Calculations with PET-OMat-S in UPET give the minimum optical phonon frequency, elastic constant C33, transverse speed of sound and Poisson's ratio of the 11 crystals that contain oxygen listed here.

| crystal | min. optical phonon at Γ (cm⁻¹) | C33 (GPa) | transverse speed of sound (km/s) | Poisson's ratio |
|---|---|---|---|---|
| W2TeO9 (P4/mmm) | 35.1 | 554 | 4.6 | 0.2204 |
| Sr2VAlO6 (P4/mmm) | -264.0 | 241 | 4.5 | 0.2343 |
| VAl2BiO6 (R3) | 130.9 | 260 | 3.5 | 0.2934 |
| ScMn2BiO6 (R3) | 121.2 | 156 | 3.1 | 0.2993 |
| Co2Ni3O5 (R-3m) | 95.1 | 281 | 3.6 | 0.3004 |
| AlFe2BiO6 (R3) | 113.8 | 209 | 3.2 | 0.3114 |
| CaPd4O8 (R-3m) | 124.0 | 88 | 2.5 | 0.3151 |
| MgCdWGeO6 (R3) | 53.0 | 127 | 2.6 | 0.3168 |
| TiAlBi2O6 (R3) | 66.4 | 124 | 2.3 | 0.3265 |
| ScVPb2O6 (P4/mmm) | -411.5 | 261 | 2.6 | 0.3406 |
| HfVRu2O8 (P-4m2) | 57.9 | 191 | 2.6 | 0.3849 |

The highest transverse speed of sound in the table belongs to W2TeO9 (4.6 km/s), the lowest to TiAlBi2O6 (2.3 km/s). There is a tendency for the transverse speed of sound to be lower where the Poisson's ratio is higher. ScVPb2O6 and CaPd4O8 go against this tendency. The Poisson's ratio of ScVPb2O6 is higher (0.3406 against 0.3151), while its transverse speed of sound is higher: 2.6 km/s against 2.5 km/s.

When a phonon frequency in the table is negative, it is in fact imaginary, and the structure cannot be stable in the form shown.